For 7 crystals that contain carbon, the table gives the formation energies. These are calculated values, obtained with PBEsol in Quantum ESPRESSO. Unlike the other columns, the mean atomic mass needs no calculation of this kind, since the formula alone fixes it.

| crystal | structure | mean atomic mass (u) | formation energy (eV/atom) |
|---|---|---|---|
| Si8GeC3 | Pm | 28 | 0.3476 |
| Si7Ge3C4 | Imm2 | 33 | 0.2017 |
| CdCN2 | I-42d | 38 | 0.0824 |
| InSiCN | P3m1 | 42 | -0.1228 |
| Ta2Nb5C7 | C2/m | 65 | -0.6534 |
| Hf2Nb2PC2N | I4/mmm | 76 | -0.8513 |
| ZrHf4C5 | C2/m | 87 | -1.0019 |

Here the mean atomic mass and the formation energy put the crystals in opposite orders, from the first crystal to the last.